Films with (010) faces, with band gap, ionisation energy and electron affinity

The table lists band gap, ionisation energy and electron affinity for 11 films with (010) faces. All values were calculated with HSE06@PBE in GPAW. A separate PBE relaxation preceded these calculations.

| crystal | crystal structure | film | band gap (eV) | ionisation energy (eV) | electron affinity (eV) |
|---|---|---|---|---|---|
| Ge3TeSeS(010) | Cm | 10.0 Å | 1.1 | 5.217 | 4.11 |
| Al3As2P(010) | Imm2 | 6.0 Å | 1.1 | 5.983 | 4.83 |
| AlGaSbAs(010) | Cm | 10.5 Å | 1.3 | 5.157 | 3.82 |
| TlAgTe(010) | Pnma | 7.4 Å | 1.5 | 5.125 | 3.63 |
| Al2GaInP4(010) | Cm | 9.9 Å | 1.8 | 5.945 | 4.14 |
| AlBN2(010) | Cm | 6.7 Å | 3.2 | 5.858 | 2.69 |
| Zr2SnO6(010) | – | 8 Å, Sn at the surface | 3.3 | 7.173 | 3.92 |
| LiNO2(010) | Imm2 | 12.9 Å | 3.8 | 8.311 | 4.50 |
| ZnWO4(010) | P2/c | 17.5 Å | 4.8 | 8.473 | 3.72 |
| ZrO2(010) | Pca2_1 | 10.2 Å | 5.0 | 8.197 | 3.18 |
| CaF2(010) | Pnma | 5.5 Å | 8.9 | 10.335 | 1.45 |

Where the band gap is larger, the ionisation energy is usually higher as well. Compare TlAgTe(010) (band gap 1.5 eV, ionisation energy 5.125 eV) with Al3As2P(010) (band gap 1.1 eV, ionisation energy 5.983 eV). TlAgTe(010) has the larger band gap, yet the lower ionisation energy. A mean band gap of 1.9 eV is found for the 4 crystals that contain aluminium, against 4.1 eV for the rest.